## Crystals that contain magnesium: maximum atomic spin moment and band gap

The table lists the maximum atomic spin moment and band gap of 13 crystals that contain magnesium, calculated with PBE in GPAW. The geometries used here come from a relaxation with PBEsol. Mean atomic mass: taken from the formula, not from the calculations.

```
crystal    structure  mean atomic mass (u)  max. spin moment of an atom (μB)  band gap (eV)
CeLuMgGe2       Cmmm                    97                               0.5           0.00
MgGa6Co6      P6/mmm                    61                               0.6           0.00
MgGa6Fe6      P6/mmm                    60                               1.8           0.00
MgMn6Ga6      P6/mmm                    59                               1.3           0.00
MgFeCuMo        P4mm                    60                               2.4           0.00
MgCo4O5          I-4                    34                               2.5           0.00
MgFeTe2        P-4m2                    84                               3.1           0.00
MgMnCd2S4         Pm                    54                               4.2           0.98
MgMn3S4        P-4m2                    40                               3.9           1.08
MgMn3Te4       P-4m2                    87                               4.0           1.23
MgNiO2          R-3m                    29                               1.6           1.26
MgMn3Se4       P-4m2                    63                               4.0           1.31
MgMnF4          Cmmm                    26                               4.5           2.18
```

Crystals with a larger maximum atomic spin moment mostly have a larger band gap as well. MgFeTe2 and MgNiO2 go against this. MgFeTe2 has the larger maximum atomic spin moment (3.1 μB against 1.6 μB), yet its band gap is smaller: 0.00 eV against 1.26 eV. Of the crystals, 6 contain manganese. Their mean maximum atomic spin moment is 3.6 μB, against 1.8 μB for the others. Maximum atomic spin moment: maximum 4.5 μB (MgMnF4), minimum 0.5 μB (CeLuMgGe2).